Crystals of three elements compared by band gap, effective hole mass and effective electron mass

Below are r2SCAN values of band gap, effective hole mass and effective electron mass for 9 crystals of three elements, obtained with GPAW 26.7.0. Geometries come from an earlier relaxation with PBEsol. The column of mean atomic mass follows directly from each formula.

```
crystal         structure  mean atomic mass (u)  band gap (eV)  hole mass (mₑ)  electron mass (mₑ)
Na8Se3S             Pm-3m                    38            2.8           0.921                 0.3
Al2AsP              F-43m                    40            1.8           0.307                 0.3
GeSnO4              I-4m2                    43            1.9           2.957                 0.2
YAlO3    cubic perovskite                    33            3.4           0.756                 0.5
GaBP2               P-4m2                    36            0.6           0.243                 0.3
AlIn3P4               R3m                    62            1.5           0.230                 0.1
Al2GaN3              Immm                    28            3.4           0.728                 0.4
Li2HgI4             P-42m                   103            2.0           0.662                 0.3
HfTiO4              I-4m2                    48            2.7           2.501                 0.8
```

The effective electron mass ranges from 0.1 mₑ for AlIn3P4 to 0.8 mₑ for HfTiO4. A larger band gap tends to go with a larger effective electron mass. Counter to this, the effective electron mass of GeSnO4 (0.2 mₑ) is smaller than that of GaBP2 (0.3 mₑ), although GeSnO4 has the larger band gap (1.9 eV against 0.6 eV).